# Fermi velocity and density of states near the Fermi level calculated for crystals of space group I4/mmm

For 13 crystals of space group I4/mmm, the Fermi velocity and density of states near the Fermi level were calculated with r2SCAN using GPAW and are given below. All calculations start from structures relaxed with PBEsol. The column with the mean atomic mass follows from the formula alone.

| crystal | mean Fermi velocity (×10⁵ m/s) | mean atomic mass (u) | DOS within 0.2 eV of the Fermi level (states/eV per atom) |
|---|---|---|---|
| Cu3Ir | 2.5 | 96 | 0.718 |
| ScCu2 | 5.4 | 57 | 0.352 |
| TaSi2 | 8.2 | 79 | 0.257 |
| Cu2Ir | 4.0 | 106 | 0.820 |
| NiW2 | 2.1 | 142 | 1.265 |
| Al3Ag | 13.9 | 47 | 0.310 |
| Sc3Pb | 2.0 | 86 | 1.202 |
| Hf2Cu | 4.1 | 140 | 0.456 |
| Al3Mo | 3.6 | 44 | 0.674 |
| CaGe2 | 10.4 | 62 | 0.337 |
| Ni2Pt | 3.4 | 104 | 1.173 |
| CoGe2 | 5.3 | 68 | 0.526 |
| NiCu3 | 5.9 | 62 | 0.421 |

As a tendency, the density of states near the Fermi level is lower for the crystals with a higher Fermi velocity. Cu2Ir and Cu3Ir run against this tendency. The Fermi velocity is 4.0 ×10⁵ m/s for Cu2Ir and 2.5 ×10⁵ m/s for Cu3Ir, but the density of states near the Fermi level of Cu2Ir, 0.820 states/eV per atom, is higher than that of Cu3Ir, 0.718 states/eV per atom. Among these crystals, the density of states near the Fermi level is highest for NiW2, at 1.265 states/eV per atom, and lowest for TaSi2, at 0.257 states/eV per atom. The mean density of states near the Fermi level is 0.953 states/eV per atom for the 3 crystals that contain nickel and 0.565 states/eV per atom for all others.